For 8 films that contain tungsten, the mean nearest-neighbour distance, density of states near the Fermi level, surface energy and work function were calculated with PBEsol in the unnamed plane-wave code and collected in the table below.

| crystal | crystal structure | film | mean nearest-neighbour distance (Å) | DOS within 0.2 eV of the Fermi level (states/eV per atom) | surface energy (J/m²) | work function (eV) |
|---|---|---|---|---|---|---|
| Ta8W(100) | I4/mmm | 14.7 Å | 2.7541 | 0.88 | 2.782 | 3.93 |
| TiW(010) | Cmmm | 6.8 Å | 2.6743 | 1.54 | 2.708 | 4.78 |
| W3Mo(010) | Cmmm | 8.9 Å | 2.6635 | 0.70 | 3.442 | 4.84 |
| VW3Si6Ge2(100) | C2/m | 11.8 Å | 2.5467 | 0.58 | 2.383 | 4.51 |
| WMoSi3Ge(010) | Amm2 | 4.6 Å | 2.5281 | 0.67 | 2.251 | 4.49 |
| W2SiGe(11-20) | P-6m2 | 9.4 Å | 2.4968 | 0.55 | 2.385 | 4.60 |
| WP2(010) | Cmc2_1 | 22.3 Å | 2.2698 | 0.29 | 1.719 | 4.95 |
| TiIr2WO8(010) | Immm | 9.7 Å | 1.9233 | 0.67 | 1.562 | 5.51 |

The crystals with the larger mean nearest-neighbour distance generally also had the higher surface energy. Compared with W3Mo(010), Ta8W(100) had a larger mean nearest-neighbour distance, 2.7541 Å against 2.6635 Å, but a lower surface energy, 2.782 J/m² against 3.442 J/m², contrary to the tendency. No crystal in the table exceeded Ta8W(100) in mean nearest-neighbour distance, which came to 2.7541 Å, and none fell below TiIr2WO8(010), at 1.9233 Å.